### Calculated mean nearest-neighbour distance and surface energy for films that contain copper

This table contains 8 films that contain copper with their mean nearest-neighbour distance and surface energy, calculated with MACE-MPA-0 in MACE.

\begin{tabular}{lrrrr}
\hline
crystal & crystal structure & film & mean nearest-neighbour distance (Å) & surface energy (J/m²) \\
\hline
CuBr(110) & zinc blende & 6.1 Å & 2.394 & -0.024 \\
LaCuO3(11-20) & R-3c & 5.5 Å & 1.974 & 0.659 \\
CuAuSn(100) & I4/mmm & 6.1 Å & 2.710 & 0.669 \\
MgTiCu2O4(010) & C2/m & 6.1 Å & 1.868 & 0.746 \\
Cu2O(111) & Pn-3m & 7.2 Å & 1.859 & 0.791 \\
La2CuO4(100) & I4/mmm & 10.0 Å & 2.167 & 0.908 \\
Al2CoCu(100) & Pmn2\_1 & 8.2 Å & 2.449 & 1.379 \\
AlNiCu(010) & Cm & 8.2 Å & 2.432 & 1.726 \\
\hline
\end{tabular}

Of all entries, AlNiCu(010) has the highest surface energy, at 1.726 J/m², and CuBr(110) the lowest, at −0.024 J/m². In this table, surface energy does not follow mean nearest-neighbour distance in any clear way.